For 9 crystals of the ReO3 type, the following table gives the density and lattice parameter a as calculated with MACE-MPA-0 in MACE 0.3.16. The mean atomic mass is fixed by the formula, so it is not a calculated result like the rest.

| crystal | density (g/cm³) | a (Å) | mean atomic mass (u) |
|---|---|---|---|
| Li3N | 0.99 | 3.8784 | 8.7 |
| AlF3 | 2.89 | 3.6422 | 21.0 |
| ScBr3 | 3.10 | 5.3412 | 71.2 |
| CoF3 | 3.33 | 3.8684 | 29.0 |
| InF3 | 3.83 | 4.2068 | 43.0 |
| Cu3P | 4.42 | 4.3669 | 55.4 |
| Ag3P | 5.29 | 4.8118 | 88.6 |
| WO3 | 6.69 | 3.8613 | 58.0 |
| ReO3 | 7.14 | 3.7906 | 58.6 |

- The density ranges from 0.99 g/cm³ for Li3N up to 7.14 g/cm³ for ReO3.
- The density and the mean atomic mass mostly go up together in this table: a higher density usually comes with a higher mean atomic mass.
- Cu3P goes against this: its density is higher than that of ScBr3 (4.42 g/cm³ against 3.10 g/cm³), yet its mean atomic mass is lower (55.4 u against 71.2 u).
- ScBr3 is less dense than Cu3P even though its atoms are heavier. The reason is that they take up more room: the volume per atom is 38.1 Å³ for ScBr3 against 20.8 Å³ for Cu3P. Since density is the mean atomic mass divided by the volume per atom, the extra room more than makes up for the extra mass.
- ReO3 and Ag3P also go against the trend: ReO3 has the higher density (7.14 g/cm³ against 5.29 g/cm³), yet its mean atomic mass of 58.6 u is lower than the 88.6 u of Ag3P.
- The heavier atoms of Ag3P would suggest a higher density, yet it is less dense than ReO3. The explanation lies in the volume per atom: 27.9 Å³ for Ag3P and 13.6 Å³ for ReO3. As density is mean atomic mass over volume per atom, the larger volume decides the outcome.